# A look at crystals of space group R-3m through their effective hole mass and density

Using the unnamed code and the PBE method, we computed the effective hole mass and density for 6 crystals of space group R-3m, and the table gathers them in one place.

| crystal | hole mass (mₑ) | density (g/cm³) |
|---|---|---|
| LuYSe2F2 | 0.416 | 6.07 |
| Mg4Cd3O7 | 1.164 | 5.74 |
| Na3CuI4 | 1.511 | 4.22 |
| ScZn2Ga3O8 | 1.557 | 5.46 |
| Zn2Cr3AlS8 | 2.409 | 3.74 |
| Cs4NbBiBr12 | 2.627 | 3.97 |

No crystal here exceeds LuYSe2F2 in density, which reaches 6.07 g/cm³, and none falls below Zn2Cr3AlS8, at 3.74 g/cm³. Crystals with a larger effective hole mass tend to have a lower density. Compare ScZn2Ga3O8 and Na3CuI4: the effective hole mass is larger for ScZn2Ga3O8 (1.557 mₑ, against 1.511 mₑ), while the density is higher (5.46 g/cm³, against 4.22 g/cm³).